For 11 films with (010) faces, the table lists band gap, ionisation energy and electron affinity. These are calculated values, obtained with r2SCAN+rVV10 in VASP. Bear in mind that the structures were relaxed with a different method, r2SCAN, before these runs.

| crystal | crystal structure | film | band gap (eV) | ionisation energy (eV) | electron affinity (eV) |
|---|---|---|---|---|---|
| TiGeO4(010) | Cmmm | 9.6 Å | 1.126 | 7.79 | 6.67 |
| ZrGeO4(010) | Cmmm | 6.7 Å | 2.342 | 7.83 | 5.49 |
| SnSiO4(010) | Cmmm | 12.9 Å | 2.145 | 7.58 | 5.44 |
| BaAg2SnS4(010) | I222 | 10.7 Å | 1.559 | 5.62 | 4.06 |
| Si5Sn(010) | Imm2 | 11.9 Å, H-capped | 0.784 | 4.40 | 3.62 |
| LiHC2O2(010) | P-1 | 4.7 Å | 3.243 | 6.49 | 3.25 |
| Sc4InN5(010) | Immm | 9.0 Å | 1.116 | 4.06 | 2.95 |
| TlBS3(010) | P2_1/c | 17.6 Å | 2.111 | 4.94 | 2.83 |
| Sc2HfGeO7(010) | Cm | 13.2 Å | 4.419 | 6.93 | 2.51 |
| YScInN3(010) | Imm2 | 4.7 Å | 1.721 | 3.95 | 2.23 |
| ZrO2(010) | P2_1/c | 5.2 Å | 2.600 | 3.99 | 1.39 |

On the whole, crystals with a higher ionisation energy also have a larger electron affinity, though not without exceptions. The trend breaks down for Sc2HfGeO7(010) and Si5Sn(010). Although Sc2HfGeO7(010) has the higher ionisation energy of the two (6.93 eV and 4.40 eV), its electron affinity is smaller than that of Si5Sn(010) (2.51 eV and 3.62 eV).